Using VASP 6.6.1 at the rev-vdW-DF2 level, we computed the energy above the bulk and ionisation energy of 15 single layers. The table collects these results.

| crystal | energy above the bulk (J/m²) | ionisation energy (eV) |
|---|---|---|
| Hf2SnS6 | 0.297 | 6.702 |
| ZrS3 | 0.329 | 6.143 |
| SnS2 | 0.286 | 6.923 |
| Hf2TiSe6 | 0.345 | 5.472 |
| GePbS3 | 0.404 | 6.080 |
| Mg2Al2Se5 | 0.252 | 5.112 |
| CrPSe4 | 0.315 | 5.381 |
| WMoBr4O4 | 0.112 | 6.980 |
| MoSe2 | 0.363 | 5.540 |
| TlAuI4 | 0.225 | 6.111 |
| ZrHf4Se10 | 0.341 | 5.683 |
| BN | 0.352 | 5.973 |
| PbO | 0.280 | 4.833 |
| AsN | 0.371 | 5.286 |
| SiP | 0.323 | 6.001 |

In this table the energy above the bulk and the ionisation energy show no clear relation to each other.